Point defects in crystals that contain sulfur: distance to the site's neighbours and density of states near the Fermi level

Using the unnamed code with r2SCAN+D3(BJ), we calculated the distance to the site's neighbours and density of states near the Fermi level of 13 point defects in crystals that contain sulfur. The results are tabulated here.

```
crystal,crystal structure,defect,mean distance to neighbours (Å),DOS within 0.4 eV of the Fermi level (states/eV per atom)
NbW2MoS8,Pmm2,"Br-doped, cell of 48 atoms",2.5937,0.185
GeSeS,P-3m1,7.14% In,2.6730,0.186
Zr2HfTe2Se2S2,C2,"Sb-doped, cell of 27 atoms",2.8147,0.197
Sn2TeSeS2,Cm,"P-doped, cell of 24 atoms",2.5992,0.239
TaW2MoS8,Pmm2,12.5% Nb,2.4545,0.254
HfNbSnS6,P3m1,"Ta-doped, cell of 36 atoms",2.4710,0.304
TaWSe2S2,P3m1,12.5% As,2.6012,0.340
PtTeS,P-3m1,"Sb-doped, cell of 24 atoms",2.6611,0.397
Ta2WMoS8,Cm,"P-doped, cell of 24 atoms",2.4322,0.408
TaS2,R-3m,"Br-doped, cell of 24 atoms",2.7401,0.458
NbSeS,Pm,8.33% Bi,2.8020,0.473
NbS2,CdI2 type,5.56% Se,2.6398,0.474
TaNb3Se4S4,P3m1,25% N,2.0936,0.528
```

We see no systematic dependence of density of states near the Fermi level on distance to the site's neighbours here. For Br-doped NbW2MoS8 and TaWSe2S2 with 12.5% As, the distances to the site's neighbours almost coincide at 2.5937 Å and 2.6012 Å, while the densities of states near the Fermi level are 0.185 states/eV per atom and 0.340 states/eV per atom.